# Calculated mean nearest-neighbour distances of crystals of three elements

The table below lists the mean nearest-neighbour distances of 9 crystals of three elements, as calculated with rigid-ion Morse in LAMMPS. The mean atomic mass is not a result of the calculations but follows directly from the chemical formula.

| crystal | mean atomic mass (u) | mean nearest-neighbour distance (Å) |
|---|---|---|
| Sc2Ti2O7 (Fd-3m) | 27.1 | 1.98 |
| GeSnO4 (I-4m2) | 42.6 | 1.91 |
| ZrSnO4 (Pmmm) | 45.7 | 2.06 |
| Si2GeO6 (C2/c) | 25.0 | 1.62 |
| MgZrO3 (Cm) | 32.7 | 2.03 |
| Sr3MgO4 (Pm-3m) | 43.9 | 2.50 |
| TiSn3O8 (Cmmm) | 44.3 | 2.00 |
| SiGe3O8 (R-3) | 31.2 | 1.88 |
| Mg2TiO4 (spinel) | 22.9 | 1.89 |

- The mean atomic mass and the mean nearest-neighbour distance are seen to rise together in most cases, so that crystals with a higher mean atomic mass tend to show a larger mean nearest-neighbour distance.
- If GeSnO4 is compared with Sc2Ti2O7, the tendency is seen to be reversed. The mean atomic mass of GeSnO4 (42.6 u) is higher than that of Sc2Ti2O7 (27.1 u), whereas its mean nearest-neighbour distance (1.91 Å) is smaller than that of Sc2Ti2O7 (1.98 Å).
- Of the crystals listed, Sr3MgO4 has the largest mean nearest-neighbour distance (2.50 Å), while Si2GeO6 has the smallest mean nearest-neighbour distance (1.62 Å).